For 15 crystals of space group C2/m, the mean nearest-neighbour distance, formation energy and density of states near the Fermi level were computed with VASP using PBEsol. The values are collected in the table below.

| crystal | mean nearest-neighbour distance (Å) | formation energy (eV/atom) | DOS within 0.2 eV of the Fermi level (states/eV per atom) |
|---|---|---|---|
| FeCuB8 | 1.76 | 0.19 | 0.21 |
| TiFe2BiO6 | 1.85 | -1.45 | 0.50 |
| Al2NiB6 | 1.91 | -0.05 | 0.22 |
| Al5Fe2Ni3 | 2.44 | -0.56 | 0.50 |
| NiRu2 | 2.54 | 0.09 | 1.19 |
| Zr2ZnAl2Ni | 2.55 | -0.44 | 0.74 |
| Ni3Sb4 | 2.58 | -0.19 | 0.48 |
| PtRu2 | 2.61 | 0.01 | 0.94 |
| Ta2Co3IrRu2 | 2.64 | -0.27 | 0.98 |
| TaFeSi2Pb2 | 2.66 | 0.34 | 0.59 |
| NaLiPd6 | 2.69 | -0.06 | 1.16 |
| HfNbAl6 | 2.72 | -0.41 | 0.27 |
| Ta2WMo2 | 2.73 | -0.10 | 0.50 |
| GeSn | 2.73 | 0.09 | 0.45 |
| In3Ag2Sn | 3.01 | 0.04 | 0.41 |

Across these crystals, formation energy and density of states near the Fermi level appear to vary independently of one another.